# Computed volume per atom and net spin moment per atom outside the frozen 4f shells in crystals of three elements

I ran PBE calculations in VASP for 8 crystals of three elements. The table gives the resulting volume per atom and net spin moment per atom outside the frozen 4f shells for each of them.

| crystal | volume per atom (Å³) | net moment per atom, without frozen 4f (μB) |
|---|---|---|
| DyNi2Ge (Pnma) | 15.9 | 0.00 |
| HoFe4Bi12 (Immm) | 26.6 | 0.00 |
| Tb2MnGe2 (C2/m) | 21.0 | 0.00 |
| Sm3Ni8B6 (Fmmm) | 11.7 | 0.00 |
| PrMn4C4 (P4_2/n) | 10.1 | 0.10 |
| Tb2Mg16Mn7 (Amm2) | 21.2 | 0.15 |
| HoCr2Al10 (Cmcm) | 16.5 | 0.26 |
| HoCo5Si (P6_3/mmc) | 12.9 | 0.73 |

I find no clear connection between net spin moment per atom outside the frozen 4f shells and volume per atom among these crystals. No crystal in the table has a volume per atom above that of HoFe4Bi12 (26.6 Å³) or below that of PrMn4C4 (10.1 Å³).